This table covers 10 point defects in crystals that contain gallium. For each, the defect formation energy, outward shift of the neighbours and maximum shift of a host atom were computed with MACE-MPA-0+D3(BJ). MACE was used.

| crystal | crystal structure | defect | defect formation energy (eV) | mean outward shift of neighbours (Å) | max. shift of a host atom (Å) |
|---|---|---|---|---|---|
| Ga8Se5S3 | P3m1 | Se vacancy (site 5 of 5), cell of 47 atoms | 2.52 | -0.404 | 0.42 |
| AlGa2SbP2 | Imm2 | Ga vacancy (next to 4 P), −2.25% biaxial strain in the (001) plane, cell of 29 atoms | 2.85 | -0.151 | 0.16 |
| GaIn4As2P3 | R3m | P-on-As antisite (next to 4 In), cell of 30 atoms | -0.10 | -0.080 | 0.10 |
| AlGaO3 | R-3 | Al-on-Ga antisite, cell of 40 atoms | -2.83 | -0.054 | 0.07 |
| Ga4Se3S | P3m1 | S-on-Se antisite (site 2 of 3), +2% biaxial strain in the (0001) plane, cell of 32 atoms | -0.21 | -0.035 | 0.03 |
| GaInN2 | P3m1 | In vacancy, cell of 35 atoms | 4.96 | -0.023 | 0.12 |
| AlGa2In2As5 | Cm | Al-on-Ga antisite (site 2 of 2), cell of 30 atoms | -0.21 | -0.016 | 0.03 |
| AlGaSbAs | R3m | As-on-Ga antisite, +0.8% biaxial strain in the (0001) plane, cell of 28 atoms | 1.17 | 0.064 | 0.07 |
| AlGa2N3 | P3m1 | Ga vacancy (site 1 of 2), cell of 23 atoms | 7.49 | 0.127 | 0.18 |
| Ga2CS | R3m | Ga vacancy (4-fold site), cell of 27 atoms | 1.49 | 0.295 | 0.30 |

Crystals with a higher defect formation energy mostly have a larger maximum shift of a host atom as well. This is a tendency, not a strict rule. The In vacancy in GaInN2 is an exception. Its defect formation energy is higher than that of the Ga vacancy in Ga2CS (4.96 eV against 1.49 eV). Yet its maximum shift of a host atom, 0.12 Å, is smaller than that of the Ga vacancy in Ga2CS, 0.30 Å. The defect formation energy ranges from -2.83 eV for the Al-on-Ga antisite in AlGaO3 to 7.49 eV for the Ga vacancy in AlGa2N3. The defect energies are for neutral defects, with atoms exchanged with the pure elements.